**Comparing band gap, electron affinity and ionisation energy across films with (100) faces**

The table gives calculated band gap, electron affinity and ionisation energy for 19 films with (100) faces. The calculations were done in CP2K 2026.2 at the PBE level. Before these calculations, the crystal structures had been relaxed with PBEsol.

| crystal | crystal structure | film | band gap (eV) | electron affinity (eV) | ionisation energy (eV) |
|---|---|---|---|---|---|
| SrBrF(100) | P4/nmm | 10.5 Å | 4.32 | 1.596 | 5.9 |
| SrHfO3(100) | I4/mcm | 11.4 Å | 3.94 | 2.129 | 6.1 |
| AlBN2(100) | Pmn2_1 | 9.9 Å | 2.98 | 2.226 | 5.2 |
| Na3VO4(100) | I-42m | 10.0 Å | 2.60 | 2.651 | 5.2 |
| MgSiO3(100) | Pnma | 4.9 Å | 3.32 | 2.656 | 6.0 |
| ZrSiO4(100) | I4_1/amd | 9.9 Å | 4.28 | 3.219 | 7.5 |
| Zn2CdTe3(100) | I-4m2 | 11.0 Å | 1.55 | 3.538 | 5.1 |
| Ag2S(100) | Cmcm | 4.6 Å | 2.06 | 3.551 | 5.6 |
| ZrGeO4(100) | I-4m2 | 7.6 Å | 2.79 | 3.798 | 6.6 |
| Ga2InAs2P(100) | Imm2 | 8.1 Å | 1.08 | 3.818 | 4.9 |
| CsTlP2S6(100) | Imm2 | 14.2 Å | 1.63 | 3.847 | 5.5 |
| SiGeN2O(100) | P2_1 | 9.6 Å | 2.94 | 3.980 | 6.9 |
| Al3Ga2Sb5(100) | C2 | 19.4 Å | 0.56 | 4.014 | 4.6 |
| In3As2N(100) | Imm2 | 8.1 Å | 0.78 | 4.246 | 5.0 |
| In2O3(100) | Pbcn | 8.0 Å | 1.20 | 4.665 | 5.9 |
| Al2InAsP2(100) | Imm2 | 6.0 Å | 0.49 | 4.983 | 5.5 |
| LiCuS2(100) | Pnnm | 5.8 Å | 1.01 | 5.474 | 6.5 |
| GeSnO4(100) | Cmmm | 9.7 Å | 0.49 | 7.481 | 8.0 |
| WO3(100) | P4/ncc | 13.2 Å | 1.08 | 7.592 | 8.7 |

In general, the electron affinity goes down as the band gap goes up, although not in every case. This does not hold for SiGeN2O(100) and Zn2CdTe3(100), though: the band gap of SiGeN2O(100) is larger (2.94 eV compared with 1.55 eV), yet its electron affinity is larger than that of Zn2CdTe3(100) (3.980 eV compared with 3.538 eV). WO3(100) and Al3Ga2Sb5(100) also break the pattern: WO3(100) has the larger band gap (1.08 eV against 0.56 eV), yet its electron affinity of 7.592 eV is larger than the 4.014 eV of Al3Ga2Sb5(100). On average, the band gap is 3.51 eV for the 3 crystals that contain silicon and 1.79 eV for the rest.